Listed below are 7 crystals that contain tungsten. Their minimum direct gap and mean nearest-neighbour distance were calculated in VASP 6.6.1 with PBE.

| crystal | structure | minimum direct gap (eV) | mean nearest-neighbour distance (Å) |
|---|---|---|---|
| WPbO4 | P2_1/c | 2.66 | 1.943 |
| W3MoO12 | P4mm | 0.19 | 1.827 |
| W3MoO12 | Pmm2 | 0.37 | 1.831 |
| In2WO6 | P4_2/mnm | 1.44 | 1.991 |
| WSi2PbO8 | Pm | 0.68 | 1.840 |
| WMoPb2O8 | I-4 | 3.08 | 1.941 |
| Mg2WGeO6 | R3 | 2.05 | 1.995 |

The largest mean nearest-neighbour distance belongs to Mg2WGeO6 at 1.995 Å, the smallest mean nearest-neighbour distance to W3MoO12 (P4mm) at 1.827 Å. On the whole, the larger the mean nearest-neighbour distance, the larger the minimum direct gap. For In2WO6 the mean nearest-neighbour distance is larger than for WMoPb2O8 (1.991 Å, 1.941 Å), but the minimum direct gap is smaller (1.44 eV, 3.08 eV).